For 14 crystals of space group C222 that contain oxygen I computed the formation energy and band gap with r2SCAN. The calculations were carried out in VASP, and the table summarizes the results.

```
crystal    formation energy (eV/atom)  band gap (eV)
HfW3O8                        −2.2927            0.0
TiV3O8                        −2.7892            0.0
Ti2TaNbO8                     −3.1003            0.0
HfNb3O8                       −2.9643            0.0
Sn9Pb3O16                     −1.3075            0.5
ScNb2AlO8                     −3.2005            2.3
ZrHfTi2O8                     −3.5714            2.7
Ti2CO6                        −2.4796            3.6
ZrHfGe2O8                     −2.7285            3.6
Zr2HfGeO8                     −3.2511            4.3
Zr3HfO8                       −3.7905            4.6
ZrGe2O6                       −2.3039            4.7
ZrHf3O8                       −3.8624            4.8
Si2GeO6                       −2.5993            5.4
```

The mean band gap is 4.5 eV among the 4 crystals that contain germanium and 1.8 eV among those that do not. I see no systematic connection between the formation energy and the band gap in these data.